## Change in volume per atom and distance to the site's neighbours across point defects in crystals that contain zinc, calculated values

The change in volume per atom and distance to the site's neighbours of 10 point defects in crystals that contain zinc are tabulated below. I obtained them from calculations with PBEsol, carried out in VASP 6.6.1.

| crystal | crystal structure | defect | change in volume (%) | mean distance to neighbours (Å) |
|---|---|---|---|---|
| HgZnTe2 | P3m1 | As-doped, cell of 36 atoms | −1.94 | 2.4574 |
| MgZn2Se3 | P3m1 | B-doped, cell of 24 atoms | −2.73 | 2.1412 |
| MgZnHg2S4 | Pmm2 | 6.25% As | 0.54 | 2.5431 |
| V4Zn5 | I4/mmm | 10% In | 2.95 | 2.7314 |
| Zn4Te3Se | Amm2 | 25% Ga | 4.49 | 2.7023 |
| Zn3Hg3TeSe5 | P3m1 | 6.67% Bi | 0.42 | 2.8042 |
| ZnCdCu4Sn2S8 | P-42m | Sb-doped, cell of 32 atoms | 0.67 | 2.5375 |
| LiZn | Fd-3m | Pb-doped, cell of 32 atoms | 3.17 | 2.7794 |
| Cu2ZnSnS4 | I-42m | Ca-doped, cell of 32 atoms | 2.93 | 2.6250 |
| MgZnSn4O10 | Amm2 | 5% N | 0.24 | 2.1328 |

Zn3Hg3TeSe5 with 6.67% Bi has the largest distance to the site's neighbours in the table, at 2.8042 Å, and MgZnSn4O10 with 5% N the smallest distance to the site's neighbours, at 2.1328 Å. In general, a larger change in volume per atom goes with a larger distance to the site's neighbours in this set, with some exceptions. I find that Zn4Te3Se with 25% Ga and Zn3Hg3TeSe5 with 6.67% Bi break the tendency. Zn4Te3Se with 25% Ga has the larger change in volume per atom (4.49 % to 0.42 %), while its distance to the site's neighbours, 2.7023 Å, is smaller than that of Zn3Hg3TeSe5 with 6.67% Bi, 2.8042 Å. Crystals that contain magnesium (3 of them) average 2.2724 Å in distance to the site's neighbours, while the remaining ones average 2.6625 Å.